Calculations with LDA in VASP gave band gap, density and volume per atom for 9 crystals of space group C2/m that contain nitrogen, as tabulated below. The mean atomic mass is not a calculated result. It follows from the formula. LDA usually gives band gaps that are smaller than those measured.

| crystal | mean atomic mass (u) | band gap (eV) | density (g/cm³) | volume per atom (Å³) |
|---|---|---|---|---|
| YScN2 | 40.47 | 0.000 | 5.377 | 12.497 |
| Sc2BN3 | 23.79 | 0.000 | 3.981 | 9.925 |
| CrMo3N2 | 61.31 | 0.000 | 9.214 | 11.050 |
| ScGaN2 | 35.67 | 1.054 | 5.847 | 10.131 |
| WMo3N2 | 83.28 | 0.000 | 11.773 | 11.747 |
| VMo3N2 | 61.13 | 0.000 | 9.008 | 11.270 |
| Y6AlGaN8 | 46.39 | 0.378 | 6.088 | 12.653 |
| Zr2Hf4C3N3 | 81.21 | 0.000 | 11.489 | 11.737 |
| Sc2InN3 | 41.13 | 0.740 | 5.997 | 11.388 |

The table shows a tendency for mean atomic mass to be higher where density is higher. The tendency does not hold for ScGaN2 and YScN2. With density values of 5.847 g/cm³ and 5.377 g/cm³, the mean atomic mass of ScGaN2 is lower: 35.67 u against 40.47 u.

Density is mean atomic mass over volume per atom. For YScN2 the mean atomic mass is higher than for ScGaN2, but the volume per atom is larger as well, 12.497 Å³ against 10.131 Å³. That makes YScN2 the less dense of the two. Mean density is 5.300 g/cm³ for the 4 crystals that contain scandium and 9.514 g/cm³ for the rest. WMo3N2 has the highest density, 11.773 g/cm³, and Sc2BN3 the lowest, 3.981 g/cm³.